The values in the table come from PBEsol calculations in the unnamed plane-wave code and give the volume per atom and band gap of 7 crystals of space group Cmcm that contain lead.

| crystal | volume per atom (Å³) | band gap (eV) |
|---|---|---|
| Pb3Te2S | 30.973 | 0.234 |
| Na9Pb4 | 29.072 | 0.000 |
| Cs2PbSe3 | 38.485 | 0.000 |
| ZrPb2 | 24.635 | 0.000 |
| Cs2PbS3 | 34.519 | 0.516 |
| HfPb2 | 24.446 | 0.000 |
| InPbI3 | 39.131 | 1.642 |

Crystals with a larger band gap tend to have a larger volume per atom as well, though the relation is not strict. Pb3Te2S and Cs2PbSe3 go against this tendency: Pb3Te2S has the larger band gap (0.234 eV against 0.000 eV), yet its volume per atom is smaller (30.973 Å³ against 38.485 Å³). InPbI3 has the largest volume per atom in the table, 39.131 Å³, and HfPb2 has the smallest, 24.446 Å³.